For 8 single layers, I computed the maximum atomic spin moment and mean nearest-neighbour distance with the unnamed plane-wave code at the r2SCAN+rVV10 level, and the results are collected in the following table.

```
crystal   max. spin moment of an atom (μB)  mean nearest-neighbour distance (Å)
MnGeTe3                              4.232                               2.5951
CrBr2                                3.553                               2.5376
CrSiTe3                              3.196                               2.5217
CrCuBr4                              2.986                               2.5357
VCrP2Se8                             2.884                               2.2619
CrSe2                                2.634                               2.4882
V2Br3Cl3                             1.821                               2.4301
V2Br3F3                              1.645                               2.1849
```

Of the crystals in the table, MnGeTe3 has the largest maximum atomic spin moment (4.232 μB) and V2Br3F3 the smallest (1.645 μB). The table shows a general trend of larger mean nearest-neighbour distances in crystals with larger maximum atomic spin moments. Compared with CrCuBr4, CrSiTe3 has a larger maximum atomic spin moment, 3.196 μB against 2.986 μB. Its mean nearest-neighbour distance, however, is smaller: 2.5217 Å for CrSiTe3 and 2.5357 Å for CrCuBr4. The mean maximum atomic spin moment is 2.117 μB for the 3 crystals that contain vanadium and 3.320 μB for the others.